# Elastic constant C12 and mean nearest-neighbour distance of crystals with the zinc-blende structure

Each of the 19 crystals with the zinc-blende structure in the table was calculated with r2SCAN+D4 using VASP, and the columns give their elastic constant C12 and mean nearest-neighbour distance.

| crystal | C12 (GPa) | mean nearest-neighbour distance (Å) |
|---|---|---|
| GaSb | 38.6 | 2.64 |
| BeSe | 54.3 | 2.23 |
| BeTe | 40.2 | 2.44 |
| GaBi | 33.2 | 2.74 |
| InP | 53.9 | 2.55 |
| MgO | 115.6 | 1.97 |
| GaN | 159.2 | 1.94 |
| AlN | 166.4 | 1.89 |
| MgS | 54.9 | 2.44 |
| AlP | 69.5 | 2.36 |
| BN | 180.6 | 1.56 |
| CdTe | 36.7 | 2.83 |
| CdSe | 48.3 | 2.65 |
| BeO | 154.6 | 1.64 |
| BeS | 67.0 | 2.10 |
| InN | 122.5 | 2.16 |
| ZnTe | 40.7 | 2.64 |
| MgTe | 33.5 | 2.79 |
| GaAs | 53.3 | 2.44 |

- Crystals with a higher elastic constant C12 tend to have a smaller mean nearest-neighbour distance, although the trend is not without exceptions.
- The trend does not hold for InP and BeTe. With 53.9 GPa, InP has the higher elastic constant C12 (against 40.2 GPa for BeTe), but its mean nearest-neighbour distance is larger: 2.55 Å against 2.44 Å.
- Another case of this kind is CdTe compared with GaBi. Although the elastic constant C12 of CdTe (36.7 GPa) is higher than that of GaBi (33.2 GPa), the mean nearest-neighbour distance of CdTe (2.83 Å) is larger than that of GaBi (2.74 Å).
- Among the entries, 4 crystals contain nitrogen. Their elastic constant C12 averages 157.2 GPa, while the others average 59.6 GPa.
- Only one element differs between the members of the series GaAs 53.3 GPa, GaSb 38.6 GPa, GaBi 33.2 GPa, moving down a group, and the elastic constant C12 decreases throughout.